Computed mean nearest-neighbour distance, Young's modulus and elastic constant C11 of crystals of space group P4/mmm

For 17 crystals of space group P4/mmm, the table gives the mean nearest-neighbour distance, Young's modulus and elastic constant C11. These values come from calculations with MACE-MPA-0, carried out in MACE 0.3.16.

| crystal | mean nearest-neighbour distance (Å) | Young's modulus (GPa) | C11 (GPa) |
|---|---|---|---|
| ScGaN2 | 2.21 | 279.35 | 386.6 |
| PtIrW6 | 2.80 | 187.24 | 349.6 |
| Sr2Hf3PbO9 | 2.24 | 235.29 | 327.4 |
| Al2CoPt | 2.59 | 184.81 | 299.4 |
| Sr3HfSn2O9 | 2.22 | 222.91 | 291.6 |
| La2ScGaO6 | 2.13 | 231.08 | 291.5 |
| MnNi9Pt2 | 2.55 | 240.90 | 283.9 |
| ZrHfPb2O6 | 2.25 | 206.59 | 267.6 |
| Ba2ZrGeO6 | 2.17 | 226.00 | 252.1 |
| Co2AgMo | 2.62 | 187.07 | 250.2 |
| ZrGe2SnO6 | 2.21 | 155.92 | 243.7 |
| CaRu2PbO6 | 2.14 | 124.09 | 218.9 |
| Ba2ScBiO6 | 2.28 | 165.55 | 216.9 |
| Sc2PtIr | 2.81 | 129.57 | 192.4 |
| BaNbPO2 | 2.37 | 129.95 | 181.2 |
| MnCuAg2 | 2.75 | 81.39 | 127.1 |
| BaPbSO2 | 2.49 | 69.09 | 94.2 |

The elastic constant C11 spans from 94.2 GPa for BaPbSO2 up to 386.6 GPa for ScGaN2. If we compare the elastic constant C11 with the Young's modulus, we find that the two rise together for the most part. The tendency does not always hold. For PtIrW6 the elastic constant C11 is 349.6 GPa, for MnNi9Pt2 it is 283.9 GPa. The Young's modulus of PtIrW6 is 187.24 GPa, which is lower than the 240.90 GPa of MnNi9Pt2. These results say nothing about whether every crystal here can be made, and some of them exist only on paper.